### Crystals of space group C2/m that contain oxygen: formation energies

The numbers in this table are calculated, not measured: formation energies for 12 crystals of space group C2/m that contain oxygen, from r2SCAN runs in GPAW 26.7.0. Mean atomic mass comes straight from the formula, not from the calculations.

| crystal | mean atomic mass (u) | formation energy (eV/atom) |
|---|---|---|
| SiGeSn2O8 | 39 | -2.0061 |
| Ca2AuO3 | 54 | -2.1051 |
| In2SiGeO7 | 40 | -2.1367 |
| LaCO | 56 | -2.1592 |
| Zn2Si2GeO8 | 30 | -2.1612 |
| HfTaRu2O8 | 57 | -2.2672 |
| V2CdO6 | 34 | -2.2719 |
| CaFeClO2 | 33 | -2.2943 |
| Ti2SiGeO8 | 27 | -2.7642 |
| CaNb2O6 | 36 | -3.1484 |
| HfTi2TaO8 | 49 | -3.3169 |
| ScTaO4 | 48 | -3.4522 |

We see no clear connection between formation energy and mean atomic mass for these crystals. Of all crystals in the table, SiGeSn2O8 has the highest formation energy (-2.0061 eV/atom) and ScTaO4 the lowest formation energy (-3.4522 eV/atom). Keep in mind that these calculations say nothing about whether every crystal here can actually be made. Some exist only on paper.